# The elastic constant C13 and static permittivity of crystals of three elements

What follows is a table of elastic constant C13 and static permittivity for 8 crystals of three elements, all of it calculated with PBEsol in VASP.

| crystal | structure | C13 (GPa) | static relative permittivity |
|---|---|---|---|
| AgHF2 | R-3m | 49.51 | 7.2 |
| MgGeN2 | I-42d | 137.00 | 9.3 |
| LiYO2 | P6_3/mmc | 48.18 | 20.0 |
| Li2PdH4 | I4/mmm | 8.20 | 9.2 |
| GaBN2 | R3m | 113.11 | 10.9 |
| MgCdS2 | I-42d | 53.35 | 7.9 |
| Zr3Sn3N8 | R-3m | 132.28 | 25.0 |
| MgZnTe2 | R3m | 27.41 | 9.8 |

The static permittivities range from 7.2 for AgHF2 up to 25.0 for Zr3Sn3N8. Knowing the elastic constant C13 of a crystal in this table does not help much in guessing its static permittivity.